For 10 crystals that contain antimony, we calculated the formation energy, density and volume per atom with PBE, using SIESTA 5.4.2. The results are collected in the table below. Unlike the other columns, the mean atomic mass is fixed by the formula and was not calculated. Volumes obtained with PBE are usually slightly larger than measured, which makes the densities slightly too low.

```
crystal              formation energy (eV/atom)  density (g/cm³)  volume per atom (Å³)  mean atomic mass (u)
In2BSb2As (P3m1)                           0.18            5.435                  28.5                    93
Al3In3Bi2SbAs3 (Cm)                       -0.11            5.294                  31.1                    99
GaIn3Sb4 (R3m)                            -0.12            5.314                  35.2                   113
Ga6InSb7 (R3m)                            -0.15            5.223                  31.5                    99
In5Sb2P3 (Cm)                             -0.16            4.947                  30.6                    91
Ni2SbAs (P-6m2)                           -0.17            7.992                  16.3                    79
AlIn5SbAs3PN (P1)                         -0.17            5.130                  26.8                    83
Na3Au3Sb2 (R-3m)                          -0.33            7.290                  25.7                   113
Al4Ga2SbAs5 (P3m1)                        -0.38            4.092                  25.2                    62
SrHfSb2Se2 (P4mm)                         -0.97            6.989                  26.4                   111
```

The highest formation energy in the table belongs to In2BSb2As (0.18 eV/atom), and the lowest to SrHfSb2Se2 (-0.97 eV/atom). Crystals with a larger volume per atom tend to have a higher formation energy as well, although the trend is not strict.

Ga6InSb7 runs against this trend. Its volume per atom is larger than that of In2BSb2As (31.5 Å³ against 28.5 Å³), yet its formation energy is lower (-0.15 eV/atom against 0.18 eV/atom). The same kind of deviation appears for SrHfSb2Se2 relative to Ni2SbAs, since SrHfSb2Se2 combines a larger volume per atom (26.4 Å³, compared with 16.3 Å³) with a lower formation energy (-0.97 eV/atom, compared with -0.17 eV/atom).